# Values of mean nearest-neighbour distance and density for crystals that contain molybdenum

The following 19 crystals that contain molybdenum are shown with mean nearest-neighbour distance and density. The calculations used PBEsol and were run in the unnamed plane-wave code. The mean atomic mass was not calculated with the other values. It is taken from the formula.

| crystal | structure | mean nearest-neighbour distance (Å) | mean atomic mass (u) | density (g/cm³) |
|---|---|---|---|---|
| CrMoBi4 | P2 | 2.789 | 164.0 | 10.768 |
| NbMoGe4 | P4/mmm | 2.705 | 79.9 | 8.629 |
| TiMo | R-3m | 2.659 | 71.9 | 7.600 |
| Nb2Co3Mo | R-3m | 2.540 | 76.4 | 9.510 |
| ZrTaMo2Si8 | C222 | 2.530 | 57.4 | 6.677 |
| CrMoSi4 | C2/m | 2.519 | 43.4 | 5.769 |
| Mo6SbS8 | R-3 | 2.408 | 63.6 | 5.962 |
| Co3Mo3Si2Sn2 | Pm | 2.359 | 75.8 | 8.392 |
| ZrMoSiC | R3m | 2.284 | 56.8 | 6.645 |
| MoC | P6_3/mmc | 2.180 | 54.0 | 8.766 |
| Nb3MoN4 | P-6m2 | 2.175 | 53.8 | 8.692 |
| W3MoN4 | P-6m2 | 2.170 | 87.9 | 14.565 |
| Ta2Mo2C3 | R3m | 2.135 | 84.3 | 12.069 |
| WMo7N8 | P3m1 | 2.132 | 60.5 | 10.198 |
| MnMoN2 | P-6m2 | 2.069 | 44.7 | 8.234 |
| Mo3N | P6_322 | 2.063 | 75.5 | 9.712 |
| HfMoSi2C4 | P3m1 | 1.942 | 47.3 | 6.487 |
| NiMoO3 | R-3 | 1.941 | 40.5 | 6.802 |
| HfMoO5 | C2/m | 1.874 | 50.6 | 5.975 |

Where the mean atomic mass is higher, the density is mostly higher as well. Mo6SbS8 and MnMoN2 go against this. The mean atomic mass of Mo6SbS8 is higher, 63.6 u against 44.7 u. Yet its density is lower, 5.962 g/cm³ against 8.234 g/cm³. The lower density of Mo6SbS8 comes from the room its atoms take. Its volume per atom is 17.71 Å³, against 9.02 Å³ for MnMoN2. This outweighs the heavier atoms of Mo6SbS8. Density is mean atomic mass divided by volume per atom.